Computed work function and density of states near the Fermi level for films with (001) faces

We calculated the work function and density of states near the Fermi level of 12 films with (001) faces with PBE in VASP. The table collects the results.

| crystal | crystal structure | film | work function (eV) | DOS within 0.2 eV of the Fermi level (states/eV per atom) |
|---|---|---|---|---|
| LaNiBN(001) | P4/nmm | 7.5 Å | 2.12 | 0.6 |
| GaPt(001) | – | 8 Å, Pt at the surface | 4.66 | 0.3 |
| Cu2As(001) | P4/nmm | 5.9 Å | 4.99 | 0.5 |
| Na(001) | Pm-3n | 14.1 Å | 2.60 | 0.5 |
| YScP2(001) | – | 11 Å, Y at the surface | 3.86 | 0.1 |
| Tc(001) | fcc | 9.7 Å | 4.48 | 1.2 |
| BaSi(001) | Cmcm | 8.3 Å | 2.54 | 0.9 |
| W2MoSi6(001) | Immm | 4.8 Å | 4.99 | 0.9 |
| RhRu3(001) | Cmcm | 6.5 Å | 5.08 | 1.3 |
| Ta2W4Mo3(001) | – | 14 Å, Ta at the surface | 4.12 | 0.9 |
| NiBi2(001) | C2/m | 5.5 Å | 3.98 | 0.5 |
| ReTe2(001) | Pa-3 | 13.1 Å | 4.59 | 0.6 |

Of all entries, RhRu3(001) has the largest work function and LaNiBN(001) the smallest work function, with 5.08 eV and 2.12 eV. Across the table, the work function gives no clear indication of the density of states near the Fermi level. Nearly equal work function does not imply similar density of states near the Fermi level: Cu2As(001) and RhRu3(001) have 4.99 eV and 5.08 eV, but 0.5 states/eV per atom and 1.3 states/eV per atom.